### Crystals of space group I4mm that contain carbon: lattice parameter a, elastic constant C11, elastic constant C33 and formation energy

Below are lattice parameter a, elastic constant C11, elastic constant C33 and formation energy for 15 crystals of space group I4mm that contain carbon. The values come from PET-OMat-S calculations run in UPET.

| crystal | a (Å) | C11 (GPa) | C33 (GPa) | formation energy (eV/atom) |
|---|---|---|---|---|
| HfTaWC3 | 3.18 | 523 | 617.02 | -0.47 |
| TiTaVC3 | 3.08 | 518 | 574.40 | -0.67 |
| Hf4Ti3C3N4 | 3.19 | 453 | 548.72 | -1.43 |
| Ti2TaC2N | 3.09 | 500 | 540.42 | -1.12 |
| Hf2TiNb2C5 | 3.21 | 487 | 534.91 | -0.79 |
| Ti2NbC2N | 3.10 | 491 | 519.24 | -1.06 |
| Ti2VCN2 | 3.00 | 491 | 509.54 | -1.26 |
| Zr3Hf2CN4 | 3.25 | 420 | 494.79 | -1.66 |
| Hf2NbCN2 | 3.21 | 453 | 492.43 | -1.31 |
| Zr2NbCN2 | 3.24 | 428 | 473.54 | -1.28 |
| Ti2NbCN2 | 3.07 | 499 | 442.26 | -1.25 |
| ZrTi2CN2 | 3.12 | 465 | 436.42 | -1.48 |
| CeBC | 3.82 | 129 | 322.85 | 0.05 |
| LaBC | 4.03 | 121 | 252.37 | 0.10 |
| SrCo2SeC | 3.60 | 193 | 147.56 | -0.32 |

Of all entries, HfTaWC3 shows the highest elastic constant C11 (523 GPa) and LaBC the lowest (121 GPa). The table shows a tendency: a higher elastic constant C11 goes mostly with a smaller lattice parameter a. Against the trend, HfTaWC3 has a higher elastic constant C11 than Ti2VCN2, 523 GPa against 491 GPa, and a lattice parameter a that is larger, 3.18 Å against 3.00 Å. Averaged over the 8 crystals that contain titanium, the elastic constant C11 comes to 488 GPa. Over the others it comes to 324 GPa. Down the group the elastic constant C11 shows no consistent rise or fall: Ti2NbCN2 499 GPa, Zr2NbCN2 428 GPa, Hf2NbCN2 453 GPa.